**Table of volume per atom and Drude plasma energy for crystals with the hcp structure**

This table lists the volume per atom and Drude plasma energy of 10 crystals with the hcp structure, calculated with AM05 in VASP 6.6.1.

```
crystal  volume per atom (Å³)  Drude plasma energy (eV)
Sr                     53.840                      2.44
Ti                     16.740                      3.91
Y                      31.623                      4.10
Zr                     22.507                      4.11
Hf                     21.558                      4.25
Be                      7.891                      5.82
Mg                     22.565                      7.64
Tc                     13.893                      8.34
Os                     13.791                      8.60
Ru                     13.229                      8.93
```

Crystals with a larger volume per atom tend to have a lower Drude plasma energy. Compare Mg with Ti. Although the volume per atom of Mg is larger (22.565 Å³ against 16.740 Å³), its Drude plasma energy is higher, at 7.64 eV against 3.91 eV. Among these, Ru has the highest Drude plasma energy (8.93 eV) and Sr has the lowest Drude plasma energy (2.44 eV). With a volume per atom of 22.507 Å³ for Zr and 22.565 Å³ for Mg, the two are almost level, yet their values of Drude plasma energy differ clearly, at 4.11 eV and 7.64 eV.